**Crystals of space group R-3m: degree of spin polarisation near the Fermi level, density of states near the Fermi level and maximum atomic spin moment**

For 8 crystals of space group R-3m, the table gives the degree of spin polarisation near the Fermi level, density of states near the Fermi level and maximum atomic spin moment as calculated with AM05 in VASP 6.6.1. Before these calculations, the structures had been relaxed with another method, PBE. Mean atomic masses come straight from the formula, not from the calculations.

<table>
<tr><th>crystal</th><th>degree of spin polarisation (%)</th><th>DOS within 0.2 eV of the Fermi level (states/eV per atom)</th><th>max. spin moment of an atom (μB)</th><th>mean atomic mass (u)</th></tr>
<tr><td>MnPd</td><td>55.44</td><td>0.7</td><td>3.77</td><td>80.68</td></tr>
<tr><td>Fe4Ni2Pt</td><td>74.83</td><td>1.2</td><td>2.81</td><td>76.55</td></tr>
<tr><td>Fe4CoNi2</td><td>74.87</td><td>1.2</td><td>2.75</td><td>57.10</td></tr>
<tr><td>Fe4Ni2Cu</td><td>70.85</td><td>1.2</td><td>2.71</td><td>57.76</td></tr>
<tr><td>CrMoN2</td><td>41.27</td><td>0.7</td><td>2.60</td><td>43.99</td></tr>
<tr><td>MnFe4Ni2</td><td>29.36</td><td>1.6</td><td>2.56</td><td>56.53</td></tr>
<tr><td>CoPd</td><td>75.32</td><td>1.2</td><td>1.91</td><td>82.68</td></tr>
<tr><td>NiPd</td><td>78.14</td><td>1.7</td><td>0.82</td><td>82.56</td></tr>
</table>

Looking at the degree of spin polarisation near the Fermi level column, the highest value belongs to NiPd (78.14 %) and the lowest to MnFe4Ni2 (29.36 %). In most cases, a crystal with a higher mean atomic mass also has a higher degree of spin polarisation near the Fermi level. Compare MnPd with Fe4CoNi2. The mean atomic mass of MnPd is higher (80.68 u against 57.10 u), while its degree of spin polarisation near the Fermi level is lower (55.44 % against 74.87 %). With almost equal mean atomic mass, 57.10 u for Fe4CoNi2 and 56.53 u for MnFe4Ni2, the two crystals still differ clearly in degree of spin polarisation near the Fermi level, 74.87 % against 29.36 %.